Values of ionisation energy and band gap across films with (001) faces

For 11 films with (001) faces, the ionisation energy and band gap were calculated with HSE06@PBE using GPAW and are given below. Before the calculations, each crystal structure was relaxed with PBEsol.

```
crystal       crystal structure                     film  ionisation energy (eV)  band gap (eV)
Si(001)                 diamond         21.7 Å, H-capped                   5.106          1.393
HfSO(001)                 P2_13                    5.6 Å                   6.377          3.761
Ge(001)                P4_32_12          7.0 Å, H-capped                   5.513          2.151
SiO2(001)              P4_12_12                   15.8 Å                   9.473          5.712
PdPtSe4(001)             P2_1/c                    5.9 Å                   5.775          1.641
CsAgCl2(001)                  –  11 Å, Ag at the surface                   6.575          4.304
BiPO4(001)                 Cmcm                    7.2 Å                   8.298          5.574
HfO2(001)                     –   8 Å, Hf at the surface                   6.448          4.767
CsCl(001)             rock salt                   10.4 Å                   6.809          5.919
ZrO2(001)              I4_1/amd                   13.3 Å                   7.137          5.098
In2O3(001)                 C2/c                    5.3 Å                   8.085          3.047
```

Among these crystals, the ionisation energy of SiO2(001) is highest, at 9.473 eV. That of Si(001) is lowest, at 5.106 eV. Crystals with a higher ionisation energy tend to have a larger band gap as well.

In2O3(001) departs from this trend: its ionisation energy of 8.085 eV exceeds the 6.448 eV of HfO2(001), yet its band gap of 3.047 eV is smaller than the 4.767 eV of HfO2(001). Another counterexample involves BiPO4(001) and CsCl(001). Although BiPO4(001) has the higher ionisation energy of the two (8.298 eV against 6.809 eV), its band gap of 5.574 eV is smaller than the value of 5.919 eV for CsCl(001).